Here are distance to the site's neighbours and change in volume per atom for 10 silver-doped crystals. All values come from MACE-MPA-0 calculations run in MACE.

| crystal | crystal structure | defect | mean distance to neighbours (Å) | change in volume (%) |
|---|---|---|---|---|
| Si2GeO6 | C2 | Ag-doped, cell of 36 atoms | 1.97 | 6.08 |
| SiO2 | P4_2/mnm | Ag-doped, cell of 24 atoms | 2.01 | 5.13 |
| NiB | Cmcm | Ag-doped, cell of 24 atoms | 2.29 | 3.83 |
| ZnMoO4 | P2/c | Ag-doped, cell of 24 atoms | 2.26 | 3.26 |
| Cu3Sn | P6_3/mmc | Ag-doped, cell of 24 atoms | 2.79 | 1.95 |
| WO3 | P6/mmm | Ag-doped, cell of 24 atoms | 2.03 | 1.37 |
| ScVO4 | I4_1/a | Ag-doped, cell of 24 atoms | 2.05 | 0.90 |
| Lu2CdS4 | spinel | Ag-doped, cell of 28 atoms | 2.60 | 0.77 |
| CuPt | R-3m | Ag-doped, cell of 32 atoms | 2.73 | 0.47 |
| Pb6Te2SeS3 | P2/m | Ag-doped, cell of 24 atoms | 3.19 | 0.22 |

Ag-doped Si2GeO6 comes out with the largest change in volume per atom, 6.08 %. The smallest change in volume per atom belongs to Ag-doped Pb6Te2SeS3, at 0.22 %. In most cases the crystal with the larger distance to the site's neighbours has the smaller change in volume per atom. Ag-doped NiB and Ag-doped WO3 don't fit this. The distance to the site's neighbours of Ag-doped NiB is larger (2.29 Å vs. 2.03 Å), but its change in volume per atom of 3.83 % is larger than the 1.37 % of Ag-doped WO3. Ag-doped Cu3Sn and Ag-doped ScVO4 are another exception: Ag-doped Cu3Sn has the larger distance to the site's neighbours (2.79 Å against 2.05 Å), yet its change in volume per atom is larger than that of Ag-doped ScVO4 (1.95 % against 0.90 %). Mean change in volume per atom: 3.35 % for the 5 crystals that contain oxygen, 1.45 % for all others. Ag-doped SiO2 and Ag-doped ScVO4 sit side by side in distance to the site's neighbours, at 2.01 Å and 2.05 Å, but come apart in change in volume per atom, at 5.13 % and 0.90 %.